Calculated density and mean nearest-neighbour distance for crystals that contain yttrium

For 19 crystals that contain yttrium I have put together the density and mean nearest-neighbour distance below. None of these numbers are measured. They come from PET-OMAD-S calculations run in UPET. The mean atomic mass is fixed by the formula, so it is not something the calculations produced.

```
crystal      structure  density (g/cm³)  mean nearest-neighbour distance (Å)  mean atomic mass (u)
YAg2PS4           C2/m            5.212                                2.563                  58.0
YMo4N5          P4/mmm            5.096                                1.935                  54.3
YAgSn           P6_3mc            7.636                                2.855                 105.2
YNbBe2SiGe        P3m1            5.585                                2.375                  50.1
Y3AgIr2          P-3m1           10.347                                2.949                 126.5
YPd3        Cu3Au type           10.160                                2.868                 102.0
SrYPb6           Fm-3m           10.191                                3.445                 177.5
Y3NbO7            Cmcm            5.562                                2.078                  42.9
YScIn2N4            Cm            6.880                                2.281                  52.4
Y2Al2SiGe         Amm2            4.727                                2.737                  55.4
YIn4N5            I4/m            7.931                                2.283                  61.8
Y2O3              C2/m            5.567                                2.221                  45.2
Y5AlN6            P31m            4.891                                2.129                  46.3
Y3Sc4N7             Cm            5.161                                2.258                  38.9
Y5Si3         P6_3/mcm            4.601                                2.921                  66.1
YAl4InN6            Cm            4.512                                1.941                  33.0
YAlGaN3           P2_1            4.952                                1.958                  37.9
Y2GaN3           P-3m1            6.356                                2.305                  48.3
YOs4Sb12          Im-3            9.549                                2.666                 135.9
```

The mean atomic mass and the density mostly move together in this table, with a higher mean atomic mass usually meaning a higher density. An example that does not fit is Y5Si3, whose mean atomic mass of 66.1 u is higher than the 45.2 u of Y2O3, while its density, at 4.601 g/cm³, is lower than the 5.567 g/cm³ of Y2O3.

Y5Si3 is less dense than Y2O3 even with its heavier atoms. The whole explanation is volume: Y5Si3 has 23.86 Å³ per atom, Y2O3 has 13.47 Å³. Density being mean atomic mass over volume per atom, the larger volume decides it. Another pair that does not fit is Y2Al2SiGe and Y3NbO7. Although Y2Al2SiGe has the higher mean atomic mass, at 55.4 u versus 42.9 u, its density is lower: 4.727 g/cm³ against 5.562 g/cm³ for Y3NbO7. You might expect the crystal with heavier atoms to be denser, but Y2Al2SiGe is the less dense one. Its atoms occupy 19.47 Å³ each, compared with 12.80 Å³ in Y3NbO7. As density is mean atomic mass divided by volume per atom, the larger volume is what tips the balance. The density ranges from 4.512 g/cm³ for YAl4InN6 up to 10.347 g/cm³ for Y3AgIr2. Among the 4 crystals that contain aluminium, the density averages 4.771 g/cm³, while the other crystals average 7.056 g/cm³.

Calculations of this sort don't establish that each crystal can be made, and some of them exist only on paper.